Calculated density of states near the Fermi level and work function for films with (10-10) faces

For each of 8 films with (10-10) faces, the following table gives the density of states near the Fermi level and work function as calculated with RPBE in SIESTA. For every crystal, the structure entering these calculations had first been relaxed with PBE.

<table>
<tr><th>crystal</th><th>crystal structure</th><th>film</th><th>DOS within 0.2 eV of the Fermi level (states/eV per atom)</th><th>work function (eV)</th></tr>
<tr><td>Mn3CdTe4(10-10)</td><td>P-3m1</td><td>7.3 Å</td><td>0.62</td><td>4.5</td></tr>
<tr><td>CoCu(10-10)</td><td>P-3m1</td><td>6.5 Å</td><td>0.79</td><td>4.4</td></tr>
<tr><td>Ru(10-10)</td><td>hcp</td><td>18.8 Å</td><td>1.11</td><td>4.3</td></tr>
<tr><td>Co3Mo(10-10)</td><td>P6_3/mmc</td><td>4.4 Å</td><td>1.19</td><td>4.1</td></tr>
<tr><td>NbReSi(10-10)</td><td>P-62m</td><td>11.9 Å</td><td>0.52</td><td>4.0</td></tr>
<tr><td>Al(10-10)</td><td>–</td><td>7 Å, Al at the surface</td><td>0.44</td><td>3.9</td></tr>
<tr><td>Hf2CrN3(10-10)</td><td>P-3m1</td><td>5.5 Å</td><td>0.33</td><td>3.0</td></tr>
<tr><td>HfTa2O6(10-10)</td><td>P-3m1</td><td>12.6 Å</td><td>0.37</td><td>2.9</td></tr>
</table>

Moving to entries with a higher density of states near the Fermi level, one usually finds that the work function is larger as well. Compared with Mn3CdTe4(10-10), Co3Mo(10-10) has a higher density of states near the Fermi level (1.19 states/eV per atom vs. 0.62 states/eV per atom) and still a smaller work function (4.1 eV vs. 4.5 eV), contrary to the trend.